Point defects in crystals that contain vanadium: calculated gap between filled and empty levels and maximum atomic spin moment

We calculated the gap between filled and empty levels and maximum atomic spin moment of 12 point defects in crystals that contain vanadium with r2SCAN, using the unnamed code, and collect the results in the table below. Structural relaxation had been carried out separately with PBEsol before the properties were computed.

```
crystal      crystal structure                                                                                     defect  gap between filled and empty levels (eV)  max. spin moment of an atom (μB)
Li2V2MnFeO8               C2/m                                   O vacancy (next to 1 Li, 1 Mn and 1 V), cell of 41 atoms                                      0.51                             3.946
Lu2NbVO8                   I-4                                                                 Eu-doped, cell of 24 atoms                                      0.89                             5.941
V2Mn2O7                   C2/m                                                                  N-doped, cell of 33 atoms                                      0.00                             3.775
Hf2TiVO8                    Pm                                                  O vacancy (site 1 of 8), cell of 23 atoms                                      0.23                             0.751
NbVO5                       Cc                                                                                       5% N                                      1.25                             0.578
Ta3VO10                     Pm                                                                                       5% N                                      0.64                             0.614
MgV2O6                    Amm2                                                  O vacancy (2-fold site), cell of 35 atoms                                      0.00                             0.668
HfTiV2O8                    Cm                                                  V vacancy (5-fold site), cell of 35 atoms                                      0.56                             0.579
NaV3O8                  P2_1/m                                                  O vacancy (site 1 of 8), cell of 47 atoms                                      0.00                             0.294
TaVAl2O8                    Cm                                                  O vacancy (site 5 of 8), cell of 35 atoms                                      0.51                             0.688
Na3VO4                   I-42m  V-on-Na antisite (site 1 of 2), +2.4% biaxial strain in the (001) plane, cell of 32 atoms                                      0.00                             1.677
LuV4AgO12                  P-1                                                  O vacancy (site 6 of 6), cell of 35 atoms                                      0.48                             1.083
```

Within this set, the gap between filled and empty levels and the maximum atomic spin moment show no clear relation to each other.